# Calculated minimum direct gaps of crystals of three elements

Calculations with G0W0@PBE in VASP 6.6.1 were carried out for 12 crystals of three elements, and the resulting minimum direct gaps are tabulated below. The geometries were taken from an earlier relaxation carried out with r2SCAN. The column of mean atomic masses was derived from the formulas, not from the calculations.

| crystal | structure | mean atomic mass (u) | minimum direct gap (eV) |
|---|---|---|---|
| Li2ClF | P4/mmm | 17.08 | 9.73 |
| Na3ClO | Pm-3m | 24.08 | 4.16 |
| RbSbF6 | R-3 | 40.15 | 9.78 |
| HfSiO4 | F-43m | 45.10 | 7.06 |
| HfTiO4 | R-3m | 48.39 | 3.24 |
| KBiF4 | R-3m | 54.01 | 7.30 |
| Ga2InP3 | I-4m2 | 57.86 | 1.91 |
| HfSnO4 | Pnc2 | 60.20 | 4.65 |
| CsBiF4 | R-3m | 69.65 | 7.08 |
| NaBiSe2 | R-3m | 97.48 | 1.84 |
| LaTeCl | P4/nmm | 100.65 | 1.32 |
| Ga2HgTe4 | I-4 | 121.49 | 1.39 |

At one end of the range lies RbSbF6, whose minimum direct gap of 9.78 eV is the largest in the table. At the other end lies LaTeCl, with 1.32 eV. Crystals with a higher mean atomic mass are generally found to have a smaller minimum direct gap, although the trend is not followed in every case. An exception to this is found in KBiF4 and Na3ClO. The mean atomic mass of KBiF4 is higher (54.01 u against 24.08 u), yet its minimum direct gap is larger, at 7.30 eV compared with 4.16 eV.